Crystals with the rutile structure: maximum zone-centre phonon frequency without LO shift, lattice parameter c and mean nearest-neighbour distance

The table lists 14 crystals with the rutile structure together with their maximum zone-centre phonon frequency without LO shift, lattice parameter c and mean nearest-neighbour distance, calculated with r2SCAN in VASP 6.6.1.

```
crystal  max. phonon at Γ, no LO shift (cm⁻¹)  c (Å)  mean nearest-neighbour distance (Å)
IrSe2                                   282.9   3.90                               2.4620
TiSe2                                   312.8   3.58                               2.4936
Hf2N                                    565.0   3.24                               2.2201
RuO2                                    710.6   3.11                               1.9363
IrS2                                    483.9   3.70                               2.3316
MgF2                                    525.7   3.04                               1.9722
SiSe2                                   437.9   3.50                               2.3811
MoO2                                    604.8   3.20                               2.0000
RuSe2                                   284.0   3.84                               2.4461
K2O                                     277.1   4.21                               2.6540
NiF2                                    533.5   3.06                               1.9886
RuSn2                                   256.3   3.31                               2.6061
PbBr2                                   150.1   4.57                               3.0304
FeF2                                    508.2   3.33                               1.9756
```

With respect to the mean nearest-neighbour distance, the extremes are PbBr2 at 3.0304 Å and RuO2 at 1.9363 Å. A larger mean nearest-neighbour distance goes, as a rule, with a lower maximum zone-centre phonon frequency without LO shift. A counterexample is provided by Hf2N and FeF2. The mean nearest-neighbour distance is 2.2201 Å for Hf2N and 1.9756 Å for FeF2, so that of Hf2N is larger. The maximum zone-centre phonon frequency without LO shift is 565.0 cm⁻¹ for Hf2N and 508.2 cm⁻¹ for FeF2, so that of Hf2N is higher.